## Crystals of three elements: entropy at 298 K and density

The table lists the entropy at 298 K and density of 12 crystals of three elements. All values were calculated with PET-OMAD-S in UPET 0.3.1.

| crystal | entropy at 298 K (J/(K·mol of atoms)) | density (g/cm³) |
|---|---|---|
| SrAgP (P6_3/mmc) | 38 | 5.6 |
| ZnBeTe2 (P-4m2) | 33 | 5.5 |
| Zr2HfB6 (R-3m) | 14 | 7.9 |
| Ba3SrTe4 (Pm-3m) | 50 | 5.2 |
| Al4NiRh3 (Im-3m) | 26 | 7.7 |
| RbK3Br4 (Pm-3m) | 51 | 3.0 |
| BaSrCl4 (P4/mmm) | 40 | 3.4 |
| Y2AgAu (Heusler) | 48 | 8.9 |
| Hf2TiC3 (Immm) | 19 | 10.6 |
| Rb6TeSe2 (Immm) | 54 | 3.3 |
| Al3GaAu2 (Pn-3m) | 33 | 8.3 |
| ZrIrSi3 (I4mm) | 30 | 7.7 |

There is an inverse tendency between entropy at 298 K and density. Crystals with a higher entropy at 298 K mostly show a lower density. Y2AgAu and ZnBeTe2 run against this trend. Y2AgAu has the higher entropy at 298 K (48 J/(K·mol of atoms) against 33 J/(K·mol of atoms)). Yet its density is higher, at 8.9 g/cm³ against 5.5 g/cm³. The tendency also fails for Al3GaAu2 compared with Al4NiRh3. The entropy at 298 K is 33 J/(K·mol of atoms) for Al3GaAu2 and 26 J/(K·mol of atoms) for Al4NiRh3, so Al3GaAu2 has the higher entropy at 298 K. The density is 8.3 g/cm³ for Al3GaAu2 and 7.7 g/cm³ for Al4NiRh3, so that of Al3GaAu2 is higher. Of all crystals listed, Rb6TeSe2 has the highest entropy at 298 K (54 J/(K·mol of atoms)). Zr2HfB6 has the lowest entropy at 298 K (14 J/(K·mol of atoms)).